Crystals of space group Amm2: densities of states near the Fermi level

For this table we took 7 crystals of space group Amm2 and ran PBEsol calculations in VASP to get their densities of states near the Fermi level. All the crystal structures had been relaxed beforehand with PBE, and those were the structures the calculations used. The mean atomic mass column came from the formulas, not from the calculations.

| crystal | DOS within 0.2 eV of the Fermi level (states/eV per atom) | mean atomic mass (u) |
|---|---|---|
| MnFeCoNi | 1.0 | 57 |
| MnFeCoPd | 0.9 | 69 |
| MnFeCoPt | 0.8 | 91 |
| Co2Cu3AgSn2 | 0.7 | 82 |
| Ta3Nb3Si4 | 0.6 | 93 |
| Au4GePbP4 | 0.3 | 119 |
| Pd3PtSi2Ge2 | 0.2 | 89 |

The highest density of states near the Fermi level in the table belonged to MnFeCoNi (1.0 states/eV per atom), and the lowest density of states near the Fermi level belonged to Pd3PtSi2Ge2 (0.2 states/eV per atom). There was a rough trend the other way round: a higher mean atomic mass tended to come with a lower density of states near the Fermi level. Take Ta3Nb3Si4 and Pd3PtSi2Ge2. Ta3Nb3Si4 had a higher mean atomic mass (93 u vs. 89 u) but a higher density of states near the Fermi level (0.6 states/eV per atom vs. 0.2 states/eV per atom), which went against the trend.